The following table collects volume per atom, band gap and minimum optical phonon frequency for 13 crystals of space group P-4m2 that contain oxygen. These are calculated values, obtained with PBEsol using the unnamed plane-wave code.

```
crystal    volume per atom (Å³)  band gap (eV)  min. optical phonon at Γ (cm⁻¹)
TiTaO4                   10.048          0.000                           -182.3
Hf3TiO8                  10.644          2.333                           -168.9
Hf3GeO8                  10.754          1.152                           -144.5
ScNbO4                   10.404          1.851                           -142.4
HfTiO4                   10.318          2.396                           -140.6
TaVO4                     9.790          0.000                           -119.2
Bi2SeCl2O                22.503          0.775                            -93.4
ZrGeO4                   10.546          1.074                            -76.3
Hf3SnO8                  11.110          2.578                            -57.0
ZrHfO4                   11.021          4.220                             91.7
ZnCdO2                   13.761          0.000                             93.2
MgZn3O4                  11.792          1.145                            101.1
CaZnO2                   12.904          1.251                            185.6
```

Of all the crystals listed, CaZnO2 has the highest minimum optical phonon frequency, at 185.6 cm⁻¹. The lowest minimum optical phonon frequency belongs to TiTaO4, at -182.3 cm⁻¹. If we compare the volume per atom with the minimum optical phonon frequency, we see a general tendency for a larger volume per atom to come with a higher minimum optical phonon frequency.

An exception is Hf3TiO8. Its volume per atom (10.644 Å³) is larger than that of TaVO4 (9.790 Å³), while its minimum optical phonon frequency (-168.9 cm⁻¹) is lower than that of TaVO4 (-119.2 cm⁻¹). The tendency does not hold for Bi2SeCl2O and ZrHfO4 either. Of the two, Bi2SeCl2O has the larger volume per atom, 22.503 Å³ against 11.021 Å³ for ZrHfO4, while its minimum optical phonon frequency, -93.4 cm⁻¹, is lower than the 91.7 cm⁻¹ found for ZrHfO4. Hf3SnO8 and ZrHfO4 have nearly the same volume per atom (11.110 Å³ and 11.021 Å³), but clearly different minimum optical phonon frequencies: -57.0 cm⁻¹ and 91.7 cm⁻¹. Measured band gaps are usually larger than those calculated with PBEsol. In the table of phonon frequencies, a negative value stands for an imaginary frequency. An imaginary frequency means that the structure is not stable in this form.